Listed below are mean nearest-neighbour distance, density of states near the Fermi level and density for 9 crystals of two elements. None of the values is measured, since all come from SCAN calculations in VASP 6.6.1.

| crystal | structure | mean nearest-neighbour distance (Å) | DOS within 0.2 eV of the Fermi level (states/eV per atom) | density (g/cm³) |
|---|---|---|---|---|
| AlAg | WC type | 2.745 | 0.24 | 6.92 |
| AgPt | CsCl type | 2.745 | 1.16 | 15.80 |
| PtRh | P4/nmm | 2.671 | 1.47 | 17.48 |
| Ti2Pt | antifluorite | 2.625 | 0.86 | 8.67 |
| TiCo | CsCl type | 2.582 | 0.56 | 6.69 |
| FeRh | CsCl type | 2.575 | 0.81 | 10.03 |
| LiCu5 | P6/mmm | 2.461 | 0.28 | 6.85 |
| Si3Pb | R3m | 2.421 | 0.05 | 5.02 |
| MoS2 | rutile | 2.377 | 0.59 | 4.82 |

At 1.47 states/eV per atom, the density of states near the Fermi level of PtRh is the highest in the set. At 0.05 states/eV per atom, that of Si3Pb is the lowest. In most cases, a higher density of states near the Fermi level goes with a higher density. MoS2 runs against this tendency when compared with AlAg. Its density of states near the Fermi level is higher, with 0.59 states/eV per atom as opposed to 0.24 states/eV per atom. Its density, however, is lower, with 4.82 g/cm³ as opposed to 6.92 g/cm³. Averaged over the 3 crystals that contain platinum, the density of states near the Fermi level is 1.16 states/eV per atom. For the rest of the table the mean is 0.42 states/eV per atom.